# Crystals of space group I-4: calculated elastic constant C33 and elastic constant C44

Listed below are 10 crystals of space group I-4, each with its elastic constant C33 and elastic constant C44 as calculated with PBEsol in the unnamed code.

\begin{tabular}{lrr}
\hline
crystal & C33 (GPa) & C44 (GPa) \\
\hline
Be2GeSnAs4 & 117 & 57.6 \\
Cd2SiGeP4 & 103 & 51.7 \\
Mg2SiGeP4 & 78 & 46.9 \\
ZnCuAgGeS4 & 103 & 38.2 \\
Li2InBS4 & 69 & 35.4 \\
GaInAg2S4 & 80 & 24.9 \\
MgGa2Te4 & 45 & 23.6 \\
Cd4HgSe5 & 63 & 22.2 \\
MnGaInTe4 & 41 & 19.7 \\
CsP4F13 & 12 & 3.0 \\
\hline
\end{tabular}

- With 117 GPa, Be2GeSnAs4 has the highest elastic constant C33 in the table, and CsP4F13 has the lowest, at 12 GPa.
- Broadly, the elastic constant C44 and the elastic constant C33 move in the same direction: the higher the one, the higher the other, with some exceptions.
- One exception is Mg2SiGeP4: its elastic constant C44 is higher than that of ZnCuAgGeS4 (46.9 GPa against 38.2 GPa), yet its elastic constant C33, 78 GPa, is lower than that of ZnCuAgGeS4, 103 GPa.
- Splitting the table, the 4 crystals that contain germanium average 100 GPa in elastic constant C33, and the rest 52 GPa.